**Computed mean nearest-neighbour distance and formation energy across crystals of three elements**

We report the mean nearest-neighbour distance and formation energy of 18 crystals of three elements, calculated at the r2SCAN level with VASP. The mean atomic mass comes from the formula alone and needs no calculation.

| crystal | mean atomic mass (u) | mean nearest-neighbour distance (Å) | formation energy (eV/atom) |
|---|---|---|---|
| Si6SnC7 (R3m) | 26.5 | 1.89 | -0.11 |
| HfCoF6 (Fm-3m) | 43.9 | 1.99 | -3.36 |
| Ti4CN2 (I4/mmm) | 33.1 | 2.08 | -1.49 |
| Al5B2As7 (R3m) | 48.6 | 2.29 | -0.29 |
| TaVP2 (C2) | 73.5 | 2.42 | -0.91 |
| Si3Ge12Sn (Pm) | 67.2 | 2.44 | 0.03 |
| SiGe10Sn (Pm) | 72.8 | 2.45 | 0.03 |
| ZrTa3Si4 (Cmc2_1) | 93.3 | 2.51 | -0.54 |
| Co3RhRu (Cm) | 76.2 | 2.56 | 0.10 |
| In4TeS3 (P2_1) | 85.4 | 2.58 | -0.60 |
| AlGaRh2 (Heusler) | 75.6 | 2.59 | -0.95 |
| Ga4InSb5 (I-4m2) | 100.3 | 2.68 | -0.22 |
| LiBiS2 (P4/mmm) | 70.0 | 2.71 | -0.79 |
| RbCu4Te3 (P4/mmm) | 90.3 | 2.74 | -0.33 |
| RbKH2 (P4/mmm) | 31.6 | 2.92 | -0.27 |
| Bi5Sb3Te12 (Pm) | 147.1 | 2.93 | -0.18 |
| Cs2PbSe3 (C2/m) | 118.3 | 2.94 | -0.95 |
| KNaCl2 (P4/mmm) | 33.2 | 3.00 | -2.10 |

In this set, the formation energy spans -3.36 eV/atom (HfCoF6) to 0.10 eV/atom (Co3RhRu). In this table, the formation energy and the mean atomic mass show no clear relation. The 3 crystals that contain tin have a mean formation energy of -0.02 eV/atom, compared with -0.86 eV/atom for the rest.